## Comparing crystals that contain aluminium by band gap and effective electron mass

The table below lists the band gap and effective electron mass of 9 crystals that contain aluminium, all calculated with rev-vdW-DF2 in VASP. The atomic positions and cell shapes come from an earlier relaxation with r2SCAN.

| crystal | structure | band gap (eV) | electron mass (mₑ) |
|---|---|---|---|
| AlIn3N4 | Pm | 0.372 | 0.070 |
| Al2CuAsSe2 | I-4m2 | 0.732 | 0.140 |
| AlGa3InN5 | R3m | 0.795 | 0.147 |
| AlGa3InP5 | R3m | 1.010 | 0.115 |
| AlIn3P4 | Pm | 1.033 | 0.096 |
| Al2BP3 | P3m1 | 1.051 | 0.351 |
| Cs2AlGaS4 | C2 | 3.093 | 0.346 |
| CsAlS2 | C2/c | 3.327 | 0.322 |
| Lu2ScAlO6 | C2/m | 3.873 | 0.570 |

Lu2ScAlO6 has the largest band gap in the table, at 3.873 eV, and AlIn3N4 the smallest, at 0.372 eV. Crystals with a larger band gap tend to have a larger effective electron mass as well, though not in every case. Not every crystal fits. AlIn3P4 has a band gap of 1.033 eV and Al2CuAsSe2 one of 0.732 eV, so the band gap of AlIn3P4 is larger. Yet the effective electron mass of AlIn3P4 is smaller: 0.096 mₑ against 0.140 mₑ. AlIn3P4 and Al2BP3 have nearly the same band gap, 1.033 eV and 1.051 eV, but clearly different effective electron masses: 0.096 mₑ against 0.351 mₑ. Split the table in two. The 4 crystals that contain indium average 0.802 eV in band gap, the others 2.415 eV.